# Results for crystals of space group R3m: formation energies

The table lists the formation energies of 12 crystals of space group R3m, as calculated with r2SCAN in the unnamed code. The mean atomic mass is given by the formula of each crystal and does not come from the calculations.

\begin{tabular}{lrr}
\hline
crystal & formation energy (eV/atom) & mean atomic mass (u) \\
\hline
SnC & 0.6950 & 65.36 \\
GeSn2C & 0.6453 & 80.52 \\
In5Sb2P3 & -0.2641 & 91.05 \\
Ga7Sb2As2P3 & -0.3611 & 69.60 \\
MgSnAsP & -0.3777 & 62.23 \\
In4CdAs4Te & -0.4016 & 99.90 \\
Al2Ga3As5 & -0.5277 & 63.77 \\
HfNb2VC4 & -0.7405 & 57.91 \\
Ti7TaC4 & -0.7738 & 47.01 \\
ZrAlCN & -0.9330 & 36.06 \\
HfAlCN & -0.9906 & 57.87 \\
TiAlCN & -1.0042 & 25.22 \\
\hline
\end{tabular}

- The formation energy is highest for SnC, at 0.6950 eV/atom, and lowest for TiAlCN, at -1.0042 eV/atom.
- On the whole, a higher formation energy goes together with a higher mean atomic mass in this table.
- The tendency does not hold for every pair. For SnC, the formation energy is higher than for In4CdAs4Te (0.6950 eV/atom and -0.4016 eV/atom), but the mean atomic mass is lower (65.36 u and 99.90 u).